Calculated mean nearest-neighbour distance and surface energy for films with (010) faces that contain molybdenum

Calculated mean nearest-neighbour distance and surface energy are given for 13 films with (010) faces that contain molybdenum. The calculations were done with PET-OMat-S in UPET.

```
crystal        crystal structure    film  mean nearest-neighbour distance (Å)  surface energy (J/m²)
NbMo(010)                   Cmmm  18.4 Å                               2.7565                    2.4
Ta2W2Mo(010)                  Cm   6.7 Å                               2.7076                    2.8
NbW2Mo2(010)                Fmm2   6.7 Å                               2.7056                    2.9
TiMo2(010)                  Fmmm   9.1 Å                               2.6878                    2.4
AgMo4(010)                  Fmmm   8.8 Å                               2.6297                    2.1
WMoSi3Ge(010)               Amm2   6.9 Å                               2.5756                    1.9
MnMo(010)                   Cmmm  12.7 Å                               2.5593                    2.6
Mo2AsP(010)               Pmc2_1  12.8 Å                               2.4379                    2.1
NbWMoC3(010)                Amm2   7.4 Å                               2.1277                    3.1
WMo2C3(010)                   Cm   7.2 Å                               2.1128                    3.5
WMoC(010)               P2_12_12   7.8 Å                               2.0811                    3.0
Mo2C(010)                   Pbcn  12.1 Å                               2.0756                    2.9
AlWMo2N4(010)                 Cm   7.7 Å                               1.9185                    1.2
```

Between mean nearest-neighbour distance and surface energy, no clear connection appears in this table. The mean nearest-neighbour distance ranges from 1.9185 Å for AlWMo2N4(010) to 2.7565 Å for NbMo(010).